## Distance to the site's neighbours, change in volume per atom and substitution energy of point defects in crystals that contain sulfur

UPET 0.3.1 was used with PET-MAD-S 1.6+D3(BJ) for all entries. The table holds distance to the site's neighbours, change in volume per atom and substitution energy. It covers 12 point defects in crystals that contain sulfur.

| crystal | crystal structure | defect | mean distance to neighbours (Å) | change in volume (%) | substitution energy (eV) |
|---|---|---|---|---|---|
| GeSeS | P3m1 | I-doped, cell of 27 atoms | 2.9120 | 4.8 | 0.0 |
| Sn4Se5S3 | Cm | Bi-doped, cell of 24 atoms | 2.7842 | 0.9 | 1.1 |
| ZrHfS4 | P2/m | Cl-doped, +2% biaxial strain in the (100) plane, cell of 24 atoms | 2.7239 | 0.3 | −0.8 |
| ZrHfSe2S2 | P-3m1 | Cl-doped, cell of 24 atoms | 2.6636 | −0.9 | −0.9 |
| HfSnSeS3 | P3m1 | Cl-doped, cell of 24 atoms | 2.6596 | −1.0 | −1.0 |
| Zr2HfSe4S2 | P3m1 | As-doped, cell of 36 atoms | 2.6470 | −0.9 | 2.2 |
| Zr2TiSe4S2 | P3m1 | Ta-doped, cell of 36 atoms | 2.5927 | −1.4 | 1.8 |
| TiS3 | P2_1/m | Hf-doped, cell of 32 atoms | 2.5898 | 1.4 | −0.9 |
| Mo2TeS3 | P-6m2 | As-doped, cell of 36 atoms | 2.5133 | −0.6 | −0.2 |
| Mo2TeSe2S | P3m1 | Cl-doped, +1.6% biaxial strain in the (0001) plane, cell of 24 atoms | 2.4679 | −0.9 | −0.7 |
| Zn5HgSe3S3 | P3m1 | Cu-doped, cell of 36 atoms | 2.3789 | −0.5 | 1.7 |
| W2SeS3 | P3m1 | N-doped, cell of 24 atoms | 2.0319 | −1.3 | 1.6 |

Among these crystals, As-doped Zr2HfSe4S2 has the highest substitution energy. Cl-doped HfSnSeS3 has the lowest one. In this set, the distance to the site's neighbours does not follow the substitution energy in any clear way. Two conventions apply. The defects are neutral. Atoms are exchanged with the pure elements.